**Results for crystals that contain cadmium: volume per atom and density**

We calculated the volume per atom and density of 16 crystals that contain cadmium with r2SCAN, using the unnamed code. The results are collected in the table.

| crystal | structure | volume per atom (Å³) | density (g/cm³) |
|---|---|---|---|
| Mg2CdHg2Te5 | Imm2 | 34.742 | 5.7 |
| ZnBe2CdTe4 | Cm | 26.897 | 5.5 |
| LiCdPd6 | P4/mmm | 15.082 | 10.4 |
| Cd2SiSnO6 | R3 | 11.617 | 6.7 |
| ZnCdO2 | P-6m2 | 13.525 | 6.4 |
| Cd2SnO4 | spinel | 13.869 | 7.0 |
| Mg2Zn2CdO5 | Imm2 | 12.615 | 4.9 |
| CdPb2Te2Se | I4/mmm | 31.742 | 7.5 |
| Th4CdCu | I422 | 27.609 | 11.1 |
| ZnCd2Se3 | I2_12_12_1 | 23.815 | 6.1 |
| Th2Cd | I4/mcm | 29.788 | 10.7 |
| Cd2BiCl | R3m | 34.934 | 5.6 |
| Mg2ZnCdSe4 | P4/mmm | 20.850 | 5.4 |
| Mg2Cd2Te3Se | Pmmm | 26.053 | 5.9 |
| Ti2Cd | I4/mmm | 18.173 | 6.3 |
| Th3Cd5 | Cmcm | 27.005 | 9.7 |

No clear trend linked the volume per atom to the density in this set of crystals. Mean atomic mass in u, divided by volume per atom in Å³ and multiplied by 1.6605, gives the density in g/cm³.